### Calculated formation energy and band gap for crystals that contain tellurium

For 10 crystals that contain tellurium, I calculated the formation energy and band gap with r2SCAN in VASP, and the results are in the table below. Unlike the other columns, the mean atomic mass is simply worked out from the formula.

| crystal | structure | formation energy (eV/atom) | band gap (eV) | mean atomic mass (u) |
|---|---|---|---|---|
| CdPb4Te5 | I4/m | -0.4794 | 0.276 | 157.92 |
| MgSnPb2Te4 | P2/m | -0.5484 | 0.294 | 133.48 |
| Cu2HgPbTe4 | I-42m | -0.1608 | 0.000 | 130.66 |
| NaBiTe2 | I4_1/amd | -0.6020 | 0.576 | 121.79 |
| NbTe | NiAs type | -0.1750 | 0.000 | 110.25 |
| Y2Te2Se | P-6m2 | -1.6433 | 0.908 | 102.40 |
| CdCu2SnTeSe3 | Ama2 | -0.3930 | 0.000 | 90.34 |
| Ni6SbTe2 | I4mm | -0.1524 | 0.000 | 81.01 |
| NbCu3Te2S2 | Cmm2 | -0.5479 | 1.192 | 75.36 |
| Ag4TeS5 | I4/m | -0.0458 | 0.000 | 71.94 |

Broadly speaking, a crystal with a larger band gap has a lower formation energy, but the pattern is not strict. Against this, NbCu3Te2S2 has a larger band gap than NaBiTe2 (1.192 eV against 0.576 eV), while its formation energy is higher: -0.5479 eV/atom against -0.6020 eV/atom.